This table collects calculated change in volume per atom, distance to the site's neighbours and maximum gap near the Fermi level for 15 tin-doped crystals that contain nitrogen, obtained with PBEsol in VASP 6.6.1.

| crystal | crystal structure | defect | change in volume (%) | mean distance to neighbours (Å) | max. gap near the Fermi level (eV) |
|---|---|---|---|---|---|
| BN | zinc blende | Sn-doped, cell of 54 atoms | 5.264 | 1.89 | 4.00 |
| AlN | wurtzite | Sn-doped, cell of 36 atoms | 3.088 | 2.15 | 2.91 |
| Al5Ga3N8 | Pm | Sn-doped, cell of 32 atoms | 3.382 | 2.13 | 2.52 |
| ScAl4InN6 | Cm | Sn-doped, cell of 36 atoms | 3.055 | 2.08 | 2.49 |
| Al2B3N5 | Cm | Sn-doped, cell of 30 atoms | 3.287 | 2.03 | 2.40 |
| ScAlGa2N4 | P-42m | Sn-doped, cell of 32 atoms | 3.160 | 2.11 | 2.11 |
| Al2Ga3N5 | Cm | Sn-doped, cell of 30 atoms | 3.606 | 2.09 | 1.99 |
| AlGa2N3 | I-4m2 | Sn-doped, cell of 30 atoms | 3.564 | 2.10 | 1.87 |
| ScAl2N3 | Immm | Sn-doped, cell of 30 atoms | 2.707 | 2.17 | 1.50 |
| Al2Ga3InN6 | P3m1 | Sn-doped, cell of 36 atoms | 2.413 | 2.09 | 0.86 |
| Y2InN3 | I4/mmm | Sn-doped, cell of 30 atoms | 0.486 | 2.35 | 0.69 |
| YScGaN3 | P3m1 | Sn-doped, cell of 24 atoms | 1.663 | 2.23 | 0.67 |
| YScInN3 | P3m1 | Sn-doped, cell of 24 atoms | 1.096 | 2.30 | 0.62 |
| AlBPN | P3m1 | Sn-doped, cell of 36 atoms | 2.436 | 2.14 | 0.46 |
| Y2Sc2InN5 | R3m | Sn-doped, cell of 40 atoms | -0.423 | 2.27 | 0.41 |

As a tendency, the distance to the site's neighbours decreases as the change in volume per atom increases, so crystals with a larger change in volume per atom mostly show a smaller distance to the site's neighbours. The tendency does not hold for Sn-doped AlN and Sn-doped Al2Ga3InN6. Although the change in volume per atom of Sn-doped AlN is larger (3.088 % against 2.413 %), its distance to the site's neighbours is larger (2.15 Å against 2.09 Å). Taking the 4 crystals that contain yttrium separately, their mean distance to the site's neighbours is 2.29 Å, compared with 2.09 Å for the remaining crystals. The distance to the site's neighbours ranges from 1.89 Å for Sn-doped BN to 2.35 Å for Sn-doped Y2InN3.